**Computed band gap, ionisation energy and mean nearest-neighbour distance for a set of films that contain oxygen**

Calculations with PBEsol in Quantum ESPRESSO supply the band gap, ionisation energy and mean nearest-neighbour distance of the 12 films that contain oxygen gathered in the following table.

| crystal | crystal structure | film | band gap (eV) | ionisation energy (eV) | mean nearest-neighbour distance (Å) |
|---|---|---|---|---|---|
| SrCa3O4(11-20) | R-3m | 6.9 Å | 2.2 | 3.60 | 2.238 |
| Sr2PdO3(001) | Immm | 12.7 Å | 0.3 | 2.86 | 2.168 |
| Cd2SnO4(010) | Pbam | 9.9 Å | 0.7 | 5.96 | 2.101 |
| YCrO3(001) | Pnma | 10.4 Å | 0.4 | 3.84 | 1.996 |
| TaAgO3(11-20) | R-3c | 10.9 Å | 1.9 | 5.68 | 1.988 |
| YTaO4(010) | P2_1/c | 7.4 Å | 3.5 | 7.46 | 1.964 |
| ScGaHgO4(11-20) | R3m | 6.7 Å | 1.7 | 6.35 | 1.964 |
| LaNbO4(001) | I4_1/a | 11.5 Å | 3.9 | 6.89 | 1.953 |
| GeO2(100) | – | 11 Å, O at the surface | 2.1 | 8.33 | 1.858 |
| TiGeO4(100) | Imm2 | 5.6 Å | 3.9 | 7.97 | 1.761 |
| KClO3(11-20) | R3m | 11.4 Å | 5.2 | 6.53 | 1.757 |
| LaBO3(010) | Pnma | 5.1 Å | 3.6 | 6.26 | 1.552 |

- At the top of the range in ionisation energy stands GeO2(100) with 8.33 eV, while Sr2PdO3(001), with 2.86 eV, sits at the bottom.
- Broadly, the ionisation energy and the mean nearest-neighbour distance move in opposite directions, with some exceptions.
- Against this tendency, YTaO4(010) has a higher ionisation energy than LaBO3(010) (7.46 eV against 6.26 eV) but a larger mean nearest-neighbour distance (1.964 Å against 1.552 Å).